For 15 crystals that contain chlorine, the band gaps were calculated with LDA using VASP, and the results are given below. Before these calculations, the structures were relaxed with a different method, r2SCAN. The column for mean atomic mass follows from the formula of each crystal and does not depend on the calculations. The band gaps here come from LDA, which usually gives smaller values than measurements.

| crystal | mean atomic mass (u) | band gap (eV) |
|---|---|---|
| Cs2NaLaCl6 (P4/mmm) | 64.04 | 3.65 |
| Ta2Cl (C2/m) | 132.45 | 0.00 |
| Cs2Cd2Br5Cl (I4/mmm) | 92.56 | 0.61 |
| Rb2PdCl6 (Fm-3m) | 54.45 | 1.09 |
| La10Sn6ICl (P-31m) | 125.76 | 0.00 |
| PbCl2 (Pnma) | 92.70 | 3.62 |
| RbCl (rock salt) | 60.46 | 4.51 |
| PbCl2 (P4_2/mnm) | 92.70 | 2.82 |
| VCuCl2F (P2/m) | 40.88 | 0.00 |
| Rb2TeCl6 (Fm-3m) | 56.80 | 2.43 |
| YClO (P4/nmm) | 46.79 | 4.90 |
| LiGaPdCl6 (P-31c) | 43.98 | 0.00 |
| Au4NCl (I-4m2) | 139.56 | 0.00 |
| Ba2Fe2Se2Cl2O (I4/mmm) | 70.13 | 0.00 |
| CsCdBr2Cl (P4/mmm) | 88.12 | 0.73 |

In this table, the mean atomic mass and the band gap show no clear relation. Although Cs2Cd2Br5Cl and PbCl2 (P4_2/mnm) are close in mean atomic mass (92.56 u against 92.70 u), their band gaps are clearly apart: 0.61 eV for Cs2Cd2Br5Cl and 2.82 eV for PbCl2 (P4_2/mnm).